Crystals of three elements: Debye temperature, Young's modulus and elastic constant C11

The table below lists the Debye temperature, Young's modulus and elastic constant C11 of 14 crystals of three elements. All values were calculated with SevenNet-l3i5+D3(BJ) using SevenNet.

```
crystal                    elastic Debye temperature (K)  Young's modulus (GPa)  C11 (GPa)
YGaO3 (R32)                                       481.17                 164.64     277.83
Zr2GeO6 (P-3m1)                                   500.54                 180.10     314.27
Mg4ZnO5 (R-3m)                                    737.10                 236.20     292.61
ZrGeO4 (I4_1/amd)                                 569.63                 212.47     348.64
Li2BiCl5 (I4/m)                                   198.94                  26.77      39.80
MgTiO3 (cubic perovskite)                         728.10                 223.06     355.60
LiAsO3 (R-3c)                                     365.73                  60.41     113.48
Ba2Hf7S16 (R-3)                                   273.65                  85.74     130.31
HfSi5N8 (R-3m)                                    896.49                 450.79     549.58
GaInS3 (R3c)                                      207.33                  36.43     116.82
MgHgSe2 (P6_3mc)                                  168.04                  35.98      65.29
AlInAs2 (I-42d)                                   262.44                  66.98      82.79
TiSiO4 (F-43m)                                    435.36                  65.68     126.88
Sc3InO6 (R3)                                      561.99                 187.60     288.97
```

Among the crystals in the table, HfSi5N8 has the highest Young's modulus (450.79 GPa), and Li2BiCl5 has the lowest Young's modulus (26.77 GPa). If we compare the Debye temperature with the Young's modulus, we see a general tendency for a higher Debye temperature to come with a higher Young's modulus. LiAsO3 and AlInAs2 are one example that goes against this tendency. LiAsO3 has the higher Debye temperature (365.73 K against 262.44 K), but its Young's modulus is lower: 60.41 GPa against 66.98 GPa.